**Change in volume per atom and distance to the site's neighbours of point defects in crystals that contain iron**

The table below lists the change in volume per atom and distance to the site's neighbours of 11 point defects in crystals that contain iron, all calculated with PET-OMat-S in UPET.

| crystal | crystal structure | defect | change in volume (%) | mean distance to neighbours (Å) |
|---|---|---|---|---|
| FeNiB2 | Amm2 | 16.7% Co | -0.112 | 2.1377 |
| ScFeBi2O6 | R3 | Sn-doped, cell of 30 atoms | -0.459 | 2.1485 |
| Fe3P | I-4 | 25% S | -0.031 | 2.3122 |
| Fe3Ge | Fm-3m | Ni-doped, cell of 32 atoms | 0.367 | 2.4939 |
| Fe2Ni | I4/mmm | 5.56% Cr, −2% biaxial strain in the (001) plane | 0.083 | 2.5208 |
| FeGe2 | I4/mcm | Co-doped, cell of 24 atoms | -0.379 | 2.5436 |
| Fe6CoPt | P4/mmm | 8.33% Mn | 0.450 | 2.6141 |
| Li4FeCuCl8 | C2/m | 12.5% Se | 5.767 | 2.6202 |
| TiFe2Sn | Heusler | 25% Nb | 1.281 | 2.6393 |
| NbFeCo3Cu3 | P-4m2 | 8.33% Zn | 1.159 | 2.6575 |
| Fe3Pt | Cu3Au type | 25% Pb | 2.642 | 2.7148 |

If we order the crystals by change in volume per atom, the distance to the site's neighbours mostly increases along the list, so a larger change in volume per atom tends to come with a larger distance to the site's neighbours. One exception is Fe3P with 25% S compared with Co-doped FeGe2. Its change in volume per atom of -0.031 % exceeds the -0.379 % of Co-doped FeGe2, while its distance to the site's neighbours of 2.3122 Å is smaller than the 2.5436 Å of Co-doped FeGe2. The same kind of reversal occurs for Li4FeCuCl8 with 12.5% Se relative to NbFeCo3Cu3 with 8.33% Zn. Here Li4FeCuCl8 with 12.5% Se is the crystal with the larger change in volume per atom, 5.767 % as opposed to 1.159 %, while its distance to the site's neighbours turns out to be smaller than that of NbFeCo3Cu3 with 8.33% Zn (2.6202 Å against 2.6575 Å). The change in volume per atom ranges from -0.459 % for Sn-doped ScFeBi2O6 up to 5.767 % for Li4FeCuCl8 with 12.5% Se.